Crystals of the Cu3Au type that contain gold: calculated density and lattice parameter a

Using UPET 0.3.1 at the PET-OMAD-S level, we calculated the density and lattice parameter a of 6 crystals of the Cu3Au type that contain gold. The results are tabulated below. The calculations do not produce the mean atomic mass, which is determined by the formula of each crystal.

| crystal | mean atomic mass (u) | density (g/cm³) | a (Å) |
|---|---|---|---|
| CdAu3 | 175.83 | 16.73 | 4.118 |
| Au3As | 166.46 | 15.88 | 4.114 |
| NiAu3 | 162.40 | 17.59 | 3.943 |
| Ag3Au | 130.15 | 12.98 | 4.053 |
| Cu3Au | 96.90 | 12.59 | 3.711 |
| Li3Au | 54.45 | 5.90 | 3.944 |

There is a broad tendency for a larger lattice parameter a to go with a higher mean atomic mass. The tendency does not hold for Ag3Au and NiAu3. The lattice parameter a is 4.053 Å for Ag3Au and 3.943 Å for NiAu3, while the mean atomic mass is 130.15 u and 162.40 u respectively, so the mean atomic mass of Ag3Au is lower. NiAu3 and Li3Au have almost the same lattice parameter a (3.943 Å and 3.944 Å) but clearly different values of mean atomic mass (162.40 u and 54.45 u).